This section treats 6 point defects in crystals that contain antimony. The table gives their gap between filled and empty levels, maximum shift of a host atom and defect formation energy, each computed with PBEsol in SIESTA.

<table>
<tr><th>crystal</th><th>crystal structure</th><th>defect</th><th>gap between filled and empty levels (eV)</th><th>max. shift of a host atom (Å)</th><th>defect formation energy (eV)</th></tr>
<tr><td>BiSbS3</td><td>C2</td><td>Sb-on-Bi antisite, cell of 30 atoms</td><td>0.786</td><td>0.40</td><td>0.2</td></tr>
<tr><td>BiSbTe2Se</td><td>–</td><td>Bi-on-Se antisite, sheet, cell of 20 atoms</td><td>0.000</td><td>0.18</td><td>1.9</td></tr>
<tr><td>BiSbAs2O10</td><td>P-1</td><td>O vacancy (site 2 of 5), cell of 27 atoms</td><td>0.593</td><td>0.25</td><td>1.5</td></tr>
<tr><td>SbP</td><td>–</td><td>Sb vacancy, sheet, cell of 31 atoms</td><td>0.000</td><td>0.64</td><td>0.9</td></tr>
<tr><td>Sb2S3</td><td>–</td><td>Sb-on-S antisite (3-fold site), sheet, cell of 30 atoms</td><td>0.000</td><td>0.14</td><td>1.3</td></tr>
<tr><td>In5SbP4</td><td>I-4</td><td>Sb interstitial, cell of 31 atoms</td><td>0.000</td><td>1.56</td><td>3.2</td></tr>
</table>

The Sb interstitial in In5SbP4 shows the largest maximum shift of a host atom in the table (1.56 Å), while the Sb-on-S antisite in Sb2S3 shows the smallest (0.14 Å). We find no clear connection between the maximum shift of a host atom and the defect formation energy of these crystals. Averaged over the 3 crystals that contain bismuth, the maximum shift of a host atom is 0.28 Å. For the rest of the table it is 0.78 Å. The defect energies refer to neutral defects, with atoms exchanged against the pure elements.